A comparison of shear modulus, density, Debye temperature and bulk modulus across crystals that contain arsenic

For 10 crystals that contain arsenic, the shear modulus, density, Debye temperature and bulk modulus were calculated with PET-OMat-S using UPET, and the results are gathered in the following table.

| crystal | shear modulus (GPa) | density (g/cm³) | elastic Debye temperature (K) | bulk modulus (GPa) |
|---|---|---|---|---|
| Ga2BSb2As (Imm2) | 35 | 5.46 | 290 | 60.3 |
| GaCdAsSe (R3m) | 25 | 5.24 | 241 | 49.4 |
| Ga3As2P (I-4m2) | 40 | 4.73 | 340 | 63.9 |
| NbAs (I4_1md) | 86 | 7.80 | 422 | 160.9 |
| Al5Sb3As2 (R3m) | 31 | 3.93 | 309 | 54.8 |
| GaIn4As5 (Imm2) | 27 | 5.28 | 245 | 50.1 |
| TaNb5As3P3 (Cm) | 97 | 7.86 | 454 | 175.6 |
| B12AsP (R3m) | 164 | 3.09 | 1143 | 183.9 |
| AlGa3SbAsP2 (Pm) | 38 | 4.35 | 341 | 61.6 |
| Mg2Si2AsP3 (C2) | 31 | 2.59 | 413 | 67.1 |

Within this set, B12AsP has the highest Debye temperature, at 1143 K, whereas GaCdAsSe has the lowest Debye temperature, at 241 K. The bulk modulus and the Debye temperature broadly move together in this set, so that crystals with a higher bulk modulus mostly show a higher Debye temperature as well.

The comparison between Ga2BSb2As and Al5Sb3As2 does not fit this picture. The bulk modulus of Ga2BSb2As is 60.3 GPa, higher than the 54.8 GPa of Al5Sb3As2, but the Debye temperature of Ga2BSb2As is lower, at 290 K compared with 309 K. The 5 crystals that contain gallium have a mean Debye temperature of 291 K, while the remaining ones have a mean of 548 K. Calculations like these leave open whether all of the crystals can be produced, and a number of them have so far existed only on paper.